### Calculated effective electron mass, volume per atom and minimum direct gap of crystals of space group Imm2

Here we collect the effective electron mass, volume per atom and minimum direct gap of 13 crystals of space group Imm2. The values come from calculations with PBEsol, run in VASP 6.6.1. The mean atomic mass is not a calculated result. It follows from the formula.

```
crystal       electron mass (mₑ)  volume per atom (Å³)  mean atomic mass (u)  minimum direct gap (eV)
Cd2PbTe3                   0.251                 38.02                   136                      1.5
CsRbIn2BrCl5               0.278                 33.05                    71                      1.7
BeCd4Te3Se2                0.083                 29.21                   100                      0.7
Mg5Te2Se2S                 0.209                 28.01                    57                      2.0
MgCd2SeS2                  0.151                 25.13                    65                      1.5
AlGaIn2O6                  0.311                 15.76                    42                      2.2
BaSrHf2O6                  0.577                 13.86                    68                      3.9
Sc2AlN3                    0.909                 12.93                    26                      2.5
Sc2AlIn2N5                 0.368                 11.25                    42                      1.5
ZrAl2PbO6                  1.054                 10.50                    45                      3.1
HfSi2SnO8                  0.333                 10.09                    40                      2.9
Si2SnCO8                   0.346                  9.91                    26                      2.5
Ga2B3AsN4                  0.394                  9.38                    30                      0.3
```

- The volume per atom ranges from 9.38 Å³ for Ga2B3AsN4 to 38.02 Å³ for Cd2PbTe3.
- There is a trend between the mean atomic mass and the volume per atom. Crystals with a higher mean atomic mass mostly show a larger volume per atom.
- HfSi2SnO8 and Sc2AlN3 go against this trend. HfSi2SnO8 has the higher mean atomic mass of the two, 40 u against 26 u. Yet its volume per atom is smaller: 10.09 Å³ against 12.93 Å³.
- BaSrHf2O6 likewise goes against the tendency when set beside Mg5Te2Se2S. Its mean atomic mass of 68 u exceeds the 57 u of Mg5Te2Se2S. However, the volume per atom of BaSrHf2O6 is smaller: 13.86 Å³, against 28.01 Å³ for Mg5Te2Se2S.
- The mean volume per atom is 31.75 Å³ for the 3 crystals that contain tellurium. It is 15.19 Å³ for the remaining ones.

These calculations do not show whether all of these crystals can be made. Some exist only on paper.